# Computed density, minimum direct gap and mean nearest-neighbour distance of crystals of space group Pnma that contain oxygen

r2SCAN calculations in the unnamed code supplied the density, minimum direct gap and mean nearest-neighbour distance of the 16 crystals of space group Pnma that contain oxygen in the following table. The mean atomic mass is not a calculated result. It follows directly from the chemical formula.

```json
[
  {"crystal": "Li2O", "density (g/cm³)": 2.19, "minimum direct gap (eV)": 6.6, "mean atomic mass (u)": 9.96, "mean nearest-neighbour distance (Å)": 1.939},
  {"crystal": "Li2HIO", "density (g/cm³)": 2.74, "minimum direct gap (eV)": 5.0, "mean atomic mass (u)": 31.56, "mean nearest-neighbour distance (Å)": 1.708},
  {"crystal": "TiSO5", "density (g/cm³)": 2.76, "minimum direct gap (eV)": 2.6, "mean atomic mass (u)": 22.85, "mean nearest-neighbour distance (Å)": 1.557},
  {"crystal": "SnTeO5", "density (g/cm³)": 4.30, "minimum direct gap (eV)": 0.2, "mean atomic mass (u)": 46.62, "mean nearest-neighbour distance (Å)": 1.835},
  {"crystal": "GaHO2", "density (g/cm³)": 5.20, "minimum direct gap (eV)": 4.4, "mean atomic mass (u)": 25.68, "mean nearest-neighbour distance (Å)": 1.399},
  {"crystal": "Ba2SiO4", "density (g/cm³)": 5.44, "minimum direct gap (eV)": 5.4, "mean atomic mass (u)": 52.39, "mean nearest-neighbour distance (Å)": 1.928},
  {"crystal": "CaCo2O4", "density (g/cm³)": 5.66, "minimum direct gap (eV)": 1.3, "mean atomic mass (u)": 31.71, "mean nearest-neighbour distance (Å)": 1.967},
  {"crystal": "Ba2GeO4", "density (g/cm³)": 5.76, "minimum direct gap (eV)": 5.0, "mean atomic mass (u)": 58.76, "mean nearest-neighbour distance (Å)": 2.003},
  {"crystal": "ZnSnO3", "density (g/cm³)": 7.01, "minimum direct gap (eV)": 2.0, "mean atomic mass (u)": 46.42, "mean nearest-neighbour distance (Å)": 2.014},
  {"crystal": "LaRhO3", "density (g/cm³)": 7.68, "minimum direct gap (eV)": 0.8, "mean atomic mass (u)": 57.96, "mean nearest-neighbour distance (Å)": 2.121},
  {"crystal": "LiTaO3", "density (g/cm³)": 7.72, "minimum direct gap (eV)": 3.2, "mean atomic mass (u)": 47.18, "mean nearest-neighbour distance (Å)": 1.918},
  {"crystal": "LaLuO3", "density (g/cm³)": 8.21, "minimum direct gap (eV)": 4.6, "mean atomic mass (u)": 72.38, "mean nearest-neighbour distance (Å)": 2.238},
  {"crystal": "ScTa3O9", "density (g/cm³)": 8.38, "minimum direct gap (eV)": 3.2, "mean atomic mass (u)": 56.29, "mean nearest-neighbour distance (Å)": 1.979},
  {"crystal": "YTa3O9", "density (g/cm³)": 8.51, "minimum direct gap (eV)": 3.3, "mean atomic mass (u)": 59.67, "mean nearest-neighbour distance (Å)": 1.990},
  {"crystal": "LaTa3O9", "density (g/cm³)": 8.64, "minimum direct gap (eV)": 3.3, "mean atomic mass (u)": 63.52, "mean nearest-neighbour distance (Å)": 1.998},
  {"crystal": "HfO2", "density (g/cm³)": 11.76, "minimum direct gap (eV)": 4.0, "mean atomic mass (u)": 70.16, "mean nearest-neighbour distance (Å)": 2.138}
]
```

No clear relation between the density and the minimum direct gap appears in this table. For CaCo2O4 and Ba2GeO4 the density is nearly equal (5.66 g/cm³, 5.76 g/cm³), while the minimum direct gap differs markedly (1.3 eV, 5.0 eV). Li2O shows the largest minimum direct gap in the table (6.6 eV), SnTeO5 the smallest (0.2 eV).